### A table of density, formation energy and mean nearest-neighbour distance for crystals of three elements

For 9 crystals of three elements, the following table gives the density, formation energy and mean nearest-neighbour distance as calculated with PBEsol in the unnamed code. We did not calculate the mean atomic mass. It is simply worked out from the chemical formula.

| crystal | density (g/cm³) | formation energy (eV/atom) | mean nearest-neighbour distance (Å) | mean atomic mass (u) |
|---|---|---|---|---|
| Al4GaIn3 (Pm) | 5.383 | 0.111 | 2.86 | 65 |
| Ga2GeTe4 (I-4m2) | 6.475 | -0.071 | 2.79 | 103 |
| HfCoSi2 (Pmmm) | 8.942 | -0.452 | 2.66 | 73 |
| HfGeSe4 (I4_1/a) | 7.045 | -0.631 | 2.49 | 95 |
| Nb6PbS16 (Amm2) | 4.193 | -0.685 | 2.38 | 56 |
| Ga2AsN (R3m) | 5.698 | -0.093 | 2.09 | 57 |
| IrWO4 (I4_1md) | 11.103 | -1.393 | 1.96 | 73 |
| Na2SeO4 (Fddd) | 3.205 | -1.407 | 1.85 | 27 |
| Na2Be2O3 (P2_1/c) | 2.962 | -2.160 | 1.80 | 16 |

A larger mean nearest-neighbour distance mostly goes with a higher formation energy here, although the trend is not strict. Not every crystal fits, though. HfGeSe4 has a larger mean nearest-neighbour distance than Ga2AsN (2.49 Å against 2.09 Å), yet a lower formation energy (-0.631 eV/atom against -0.093 eV/atom). On average, the formation energy is -1.653 eV/atom for the 3 crystals that contain oxygen and -0.303 eV/atom for the rest.